# Computed formation energy and mean nearest-neighbour distance for crystals that contain arsenic

The table lists the formation energy and mean nearest-neighbour distance of 13 crystals that contain arsenic, calculated with PBEsol in VASP. Unlike the other columns, the mean atomic mass is fixed by the formula alone.

| crystal | structure | mean atomic mass (u) | formation energy (eV/atom) | mean nearest-neighbour distance (Å) |
|---|---|---|---|---|
| InB5As3N3 | Cm | 36.3 | -0.1850 | 1.6712 |
| Al5Ga3As5N3 | Cm | 47.5 | -0.3706 | 2.1450 |
| Ga8AsP7 | R3 | 53.1 | -0.2509 | 2.3367 |
| AlIn2AsN2 | I-4m2 | 59.9 | -0.2814 | 2.1492 |
| AgAsS2 | R-3 | 61.7 | -0.1263 | 2.3389 |
| MnAs | NiAs type | 64.9 | -0.2374 | 2.4582 |
| FeAs | NiAs type | 65.4 | -0.2100 | 2.3996 |
| Cu4SnAs | P4mm | 74.6 | 0.0082 | 2.5173 |
| TaPb2AsO6 | Pmm2 | 76.6 | -1.7471 | 2.0046 |
| Ga2InAs3 | Imm2 | 79.8 | -0.2639 | 2.4777 |
| In5As2P3 | R3m | 81.7 | -0.1928 | 2.5636 |
| AlGa2InBi2As2 | Pm | 106.1 | -0.0723 | 2.5559 |
| GdAs | rock salt | 116.1 | -1.5581 | 2.9026 |

No crystal in the table exceeds the mean nearest-neighbour distance of GdAs (2.9026 Å), and none falls below that of InB5As3N3 (1.6712 Å). On the whole, the mean nearest-neighbour distance rises with the mean atomic mass, though not in every case. The tendency does not hold for TaPb2AsO6 and AgAsS2: the mean atomic mass of TaPb2AsO6 is higher (76.6 u against 61.7 u), but its mean nearest-neighbour distance, 2.0046 Å, is smaller than that of AgAsS2, 2.3389 Å.